## Single layers: minimum direct gap and effective hole mass

This table holds 11 single layers. Each row gives the minimum direct gap and effective hole mass, calculated with LDA in SIESTA. rev-vdW-DF2 provides the relaxed structures. The calculations here start from them.

| crystal | minimum direct gap (eV) | hole mass (mₑ) |
|---|---|---|
| GeSnSe2 | 1.2 | 0.20 |
| Ge2Sn2Se3S | 1.2 | 0.26 |
| ZnSnTe2 | 1.2 | 0.18 |
| MoSe2 | 1.5 | 0.69 |
| WMoO6 | 2.0 | 1.20 |
| ZrSnF6 | 4.9 | 3.53 |
| WMoTe4 | 1.1 | 0.55 |
| MoTe2 | 1.1 | 0.70 |
| GeSiO3 | 4.7 | 1.49 |
| PbC2O4 | 2.9 | 2.20 |
| BN | 4.5 | 0.63 |

Group the crystals. Those that contain tellurium (3 of them) average 1.1 eV in minimum direct gap. The remaining ones average 2.9 eV. The table shows a trend. The minimum direct gap is usually larger in crystals whose effective hole mass is larger. An exception is WMoTe4 against ZnSnTe2: WMoTe4 has the larger effective hole mass of the two (0.55 mₑ against 0.18 mₑ), yet its minimum direct gap of 1.1 eV is smaller than that of ZnSnTe2 (1.2 eV).